# Calculated maximum gap near the Fermi level and defect formation energy of oxygen interstitials

The table below gives the calculated maximum gap near the Fermi level and defect formation energy of 13 oxygen interstitials, obtained with PBEsol in the unnamed code.

```
crystal     crystal structure                                                                     defect  max. gap near the Fermi level (eV)  defect formation energy (eV)
ZrO2                   Pca2_1                                           O interstitial, cell of 25 atoms                                 3.4                           6.8
SiO2                   P3_121                                           O interstitial, cell of 28 atoms                                 4.8                           2.0
SnSiO4                   Cmmm                                           O interstitial, cell of 25 atoms                                 2.3                           1.7
YScSi2O7                   C2                                           O interstitial, cell of 34 atoms                                 4.0                           1.6
LuYSi2O7                   C2                                           O interstitial, cell of 34 atoms                                 4.3                           1.4
MgZnO2                    R3m                                           O interstitial, cell of 29 atoms                                 1.8                           1.4
ZnO                  P4_2/mnm    O interstitial, +3% biaxial strain in the (001) plane, cell of 33 atoms                                 0.8                           1.2
Ag2BiO3                    Pc                                           O interstitial, cell of 25 atoms                                 1.0                           0.8
Zn2Cd2HgS5                R3m                                           O interstitial, cell of 31 atoms                                 0.5                           0.0
Y2ScGaN4                  R3m                                           O interstitial, cell of 33 atoms                                 0.6                          -0.2
TiPtGe                    R3m  O interstitial, −0.5% biaxial strain in the (111) plane, cell of 25 atoms                                 0.6                          -0.4
ZnSnAsP                    Cc                                           O interstitial, cell of 33 atoms                                 0.4                          -1.5
MgTe                NiAs type                                           O interstitial, cell of 49 atoms                                 1.1                          -1.7
```

At the top end, the O interstitial in SiO2 reaches a maximum gap near the Fermi level of 4.8 eV, and at the bottom end the O interstitial in ZnSnAsP has 0.4 eV. On the whole, the maximum gap near the Fermi level is larger where the defect formation energy is higher. Compare the O interstitial in Zn2Cd2HgS5 and the O interstitial in MgTe: 0.0 eV against -1.7 eV for the defect formation energy, but 0.5 eV against 1.1 eV for the maximum gap near the Fermi level, so the maximum gap near the Fermi level of the O interstitial in Zn2Cd2HgS5 is smaller despite its higher defect formation energy. Splitting the table, the 4 crystals that contain silicon give a mean maximum gap near the Fermi level of 3.8 eV, the remainder 1.1 eV.

Defect energies refer to neutral defects, with atoms exchanged with the pure elements.